Net spin moment per atom and lattice parameter a of crystals with the Heusler structure: calculated values

For 15 crystals with the Heusler structure, the net spin moment per atom and lattice parameter a were calculated with r2SCAN using VASP, and the values are given below.

| crystal | net moment per atom (μB) | a (Å) |
|---|---|---|
| LiGdHg2 | 1.86 | 7.1198 |
| FeCoPt2 | 1.53 | 6.0704 |
| FeCo2Ge | 1.50 | 5.7040 |
| AlFeCo2 | 1.25 | 5.6558 |
| MnAlNi2 | 1.18 | 5.7641 |
| MnGaPd2 | 1.09 | 6.1654 |
| MnAg2Si | 1.09 | 6.3625 |
| MnNi2Si | 1.06 | 5.6650 |
| NbCo2Pt | 0.89 | 6.0599 |
| MnAlRu2 | 0.55 | 5.9515 |
| CoAu2Sn | 0.52 | 6.5568 |
| CrRu2Si | 0.50 | 5.8871 |
| TiCo2Sn | 0.50 | 6.0580 |
| AlFe2Mo | 0.22 | 5.8134 |
| Zr2TiGe | 0.00 | 4.7752 |

- The net spin moment per atom does not follow the lattice parameter a in any clear way here.
- The largest net spin moment per atom in the table is found for LiGdHg2 (1.86 μB), the smallest for Zr2TiGe (0.00 μB).
- Although MnAlNi2 and AlFe2Mo have almost equal lattice parameters a (5.7641 Å and 5.8134 Å), their net spin moments per atom are clearly different, at 1.18 μB and 0.22 μB.